We report calculated change in volume per atom, distance to the site's neighbours and substitution energy for 8 point defects in crystals that contain tellurium. Calculations used PBE+D3(BJ) in the unnamed plane-wave code.

| crystal | crystal structure | defect | change in volume (%) | mean distance to neighbours (Å) | substitution energy (eV) |
|---|---|---|---|---|---|
| InSb3Te6 | R3m | Cl-doped, cell of 40 atoms | 0.125 | 2.94 | -0.5 |
| Al3Tl3TeSe5 | Cm | Ti-doped, cell of 36 atoms | -0.674 | 2.60 | 0.7 |
| MoTe2 | P2_1/m | Se-doped, cell of 24 atoms | -0.837 | 2.52 | -0.5 |
| Mo4Te3Se2S3 | Cm | Bi-doped, cell of 24 atoms | -0.216 | 2.88 | 1.1 |
| Al4TeSeS2 | P3m1 | Ge-doped, cell of 32 atoms | -1.189 | 2.60 | 0.9 |
| Bi3Te2S | P-3m1 | O-doped, cell of 36 atoms | -1.746 | 2.33 | -0.5 |
| Cu2TeSe | Pmm2 | Ag-doped, cell of 32 atoms | 1.185 | 2.72 | 0.3 |
| NaAlTe2 | Amm2 | As-doped, cell of 36 atoms | -1.587 | 2.59 | 0.5 |

Ag-doped Cu2TeSe has the largest change in volume per atom in the table (1.185 %), and O-doped Bi3Te2S has the smallest change in volume per atom (-1.746 %). In most cases the change in volume per atom is larger where the distance to the site's neighbours is larger. Cl-doped InSb3Te6 deviates from this trend: its distance to the site's neighbours (2.94 Å) exceeds that of Ag-doped Cu2TeSe (2.72 Å), yet its change in volume per atom (0.125 %) is smaller than that of Ag-doped Cu2TeSe (1.185 %). The 3 crystals that contain aluminium have a mean change in volume per atom of -1.150 %, against -0.298 % for the remainder. The defects considered carry no charge, and the elemental phases serve as the source and sink of exchanged atoms.